For 18 films that contain titanium, we calculated the density of states near the Fermi level and work function with LDA, using CP2K, and the results are collected in the table below. The calculations start from structures that had already been relaxed with PBE.

| crystal | crystal structure | film | DOS within 0.2 eV of the Fermi level (states/eV per atom) | work function (eV) |
|---|---|---|---|---|
| ZrTi5N6(010) | C2/m | 9.2 Å | 0.376 | 3.6 |
| TiO(10-10) | P-62m | 16.0 Å | 0.476 | 3.6 |
| ZrTi2N3(010) | Immm | 8.8 Å | 0.486 | 3.1 |
| TiSi2(001) | Cmcm | 5.4 Å | 0.513 | 4.6 |
| TiMoSi2Ge2(110) | F222 | 4.2 Å | 0.542 | 4.8 |
| TiAl6Mo(010) | C2/m | 9.5 Å | 0.555 | 4.5 |
| TiMoHN(11-20) | R3m | 8.9 Å | 0.668 | 3.8 |
| TiVGe4(110) | F222 | 6.5 Å | 0.670 | 4.4 |
| TiSiGe(001) | P2/c | 6.1 Å | 0.718 | 4.7 |
| TiNiSi(100) | Pnma | 9.2 Å | 0.720 | 4.8 |
| TiH2(111) | fluorite | 12.8 Å | 0.742 | 4.6 |
| Ti3Se4(0001) | P6_3/m | 8.9 Å | 0.838 | 4.7 |
| TiCo6Ge6(10-11) | P6/mmm | 7.6 Å | 0.850 | 4.8 |
| TiMoN(100) | I-4m2 | 6.4 Å | 0.887 | 4.2 |
| Ti3Al2Ga(001) | P2/m | 20.8 Å | 1.022 | 4.5 |
| TiSe(001) | – | 9 Å, Se at the surface | 1.178 | 4.1 |
| Ti3Co2Mo(110) | Fmm2 | 4.3 Å | 1.196 | 3.6 |
| TiCu(110) | P4/nmm | 4.4 Å | 1.238 | 4.4 |

Among these crystals, TiCu(110) has the highest density of states near the Fermi level at 1.238 states/eV per atom, while ZrTi5N6(010) has the lowest at 0.376 states/eV per atom. The data give no clear sign that the density of states near the Fermi level depends on the work function in this set.